# Table of ionisation energy, electron affinity and minimum direct gap for films that contain titanium

The values in the following table are the ionisation energy, electron affinity and minimum direct gap of 8 films that contain titanium. I obtained them from PBEsol calculations carried out in VASP 6.6.1. Before these calculations I relaxed the crystal structures with a different method, PBE.

| crystal | crystal structure | film | ionisation energy (eV) | electron affinity (eV) | minimum direct gap (eV) |
|---|---|---|---|---|---|
| Mg2Ti3O8(100) | C2/m | 9.7 Å | 6.2 | 3.1 | 3.1 |
| ZrTiO4(100) | C2/m | 15.4 Å | 6.1 | 4.2 | 2.0 |
| RbNaTiF6(110) | F-43m | 12.0 Å | 8.3 | 4.0 | 4.3 |
| Ti3Se2O4(001) | – | 7 Å, Se at the surface | 6.2 | 5.6 | 0.6 |
| TiC(110) | zinc blende | 10.0 Å | 3.7 | 3.4 | 0.5 |
| MgTi2O5(001) | Cmcm | 15.2 Å | 6.2 | 4.1 | 2.5 |
| TiSiC2(10-10) | P6_3mc | 14.0 Å | 4.9 | 4.4 | 0.5 |
| TiO2(010) | Pnma | 3.8 Å | 7.8 | 4.3 | 3.5 |

On the whole, the minimum direct gap is larger where the ionisation energy is higher. The tendency does not hold for Ti3Se2O4(001) and ZrTiO4(100): with 6.2 eV the ionisation energy of Ti3Se2O4(001) is higher than the 6.1 eV of ZrTiO4(100), while the minimum direct gap of Ti3Se2O4(001), 0.6 eV, is smaller than that of ZrTiO4(100), 2.0 eV.